The densities of 6 crystals of the CdI2 type were determined by PBE calculations in GPAW and are presented below. The mean atomic mass requires no calculation and is obtained from the chemical formula.

| crystal | mean atomic mass (u) | density (g/cm³) |
|---|---|---|
| TiS2 | 37.33 | 2.97 |
| ZrSe2 | 83.06 | 4.88 |
| TaSe2 | 112.96 | 7.76 |
| PdTe2 | 120.54 | 7.93 |
| HfTe2 | 144.56 | 7.44 |
| PtTe2 | 150.09 | 9.67 |

Of all entries, PtTe2 shows the highest density, 9.67 g/cm³, whereas the density of TiS2, 2.97 g/cm³, is the lowest. In general, the density is higher where the mean atomic mass is higher, although the relation is not strict. A counterexample is given by HfTe2 and TaSe2. With a mean atomic mass of 144.56 u, HfTe2 exceeds TaSe2 (112.96 u) in this respect, but its density, 7.44 g/cm³, is lower than the 7.76 g/cm³ found for TaSe2. The atoms of HfTe2 are heavier on average than those of TaSe2, yet HfTe2 is less dense. The explanation lies in the space they occupy, since the volume per atom of 32.28 Å³ for HfTe2 exceeds the 24.17 Å³ of TaSe2. Averaged over the 3 crystals that contain tellurium, the density is 8.35 g/cm³. The other crystals average 5.20 g/cm³.